Band gaps in a set of crystals of space group C2

Below are band gaps for 10 crystals of space group C2. They come from calculations with TPSS, carried out in VASP 6.6.1. Before these calculations, all structures were relaxed with r2SCAN. The mean atomic masses were worked out from the formulas alone.

```
crystal       band gap (eV)  mean atomic mass (u)
Ge4Se7S                1.86                  72.9
SnSeS                  0.69                  76.6
Sn4Se7S                1.54                  88.3
Pd5Pt3Mo4              0.00                 125.1
Si4Se7S                2.66                  58.1
AlGaCdTe2S2            1.40                  75.5
Si3GeO8                5.19                  23.7
Al2Ga2SbAs2P           0.84                  62.0
Al2In3Sb5              0.52                 100.7
AlGa3Cd2Se8            1.72                  78.1
```

Broadly, a larger band gap comes with a lower mean atomic mass in this table, although the pattern is not strict. Compare AlGa3Cd2Se8 and Al2Ga2SbAs2P: band gap 1.72 eV and 0.84 eV, mean atomic mass 78.1 u and 62.0 u. Here the crystal with the larger band gap has the higher mean atomic mass, against the trend. The same kind of departure appears for Sn4Se7S and SnSeS. Here Sn4Se7S reaches a larger band gap, 1.54 eV as opposed to 0.69 eV, and still its mean atomic mass is higher, at 88.3 u compared with 76.6 u for SnSeS. The largest band gap in the table belongs to Si3GeO8 (5.19 eV), the smallest to Pd5Pt3Mo4 (0.00 eV).